# Calculated formation energy and maximum zone-centre phonon frequency without LO shift for crystals of three elements

For 13 crystals of three elements, we calculated the formation energy and maximum zone-centre phonon frequency without LO shift with PET-OMat-S, using UPET. The results are collected in the following table. No calculation is involved in the mean atomic mass. It is fixed by the formula.

| crystal | mean atomic mass (u) | formation energy (eV/atom) | max. phonon at Γ, no LO shift (cm⁻¹) |
|---|---|---|---|
| CuAg11Sn4 (Amm2) | 108 | −0.0052 | 142.46 |
| InNi4Ge3 (Im-3m) | 71 | −0.0369 | 229.38 |
| FeCoPt2 (P4/mmm) | 126 | −0.1917 | 250.54 |
| HfNbGe2 (R-3m) | 104 | −0.3576 | 250.68 |
| Co2Ni2Pt (R3m) | 86 | 0.0372 | 275.19 |
| Mn2FeNi (P2/m) | 56 | 0.0455 | 276.97 |
| Y2Mg3Cd5 (Amm2) | 81 | −0.0770 | 316.51 |
| Al5Sb3As2 (I-4m2) | 65 | −0.2528 | 347.92 |
| HfTa2Si6 (C222) | 79 | −0.4530 | 385.75 |
| Nb2VSi6 (C222) | 45 | −0.4988 | 415.65 |
| RbLiS2 (P3m1) | 39 | −0.7331 | 457.72 |
| Ti2AlN3 (C2/m) | 27 | −1.5171 | 639.50 |
| TaAlN2 (P-6) | 59 | −0.7979 | 681.57 |

Of all crystals here, CuAg11Sn4 comes out with the lowest maximum zone-centre phonon frequency without LO shift, 142.46 cm⁻¹. At the other end is TaAlN2, with 681.57 cm⁻¹. Crystals with a higher formation energy mostly have a lower maximum zone-centre phonon frequency without LO shift. This does not hold for Mn2FeNi and InNi4Ge3. The formation energy of Mn2FeNi is higher (0.0455 eV/atom against −0.0369 eV/atom), but its maximum zone-centre phonon frequency without LO shift of 276.97 cm⁻¹ is higher than the 229.38 cm⁻¹ of InNi4Ge3.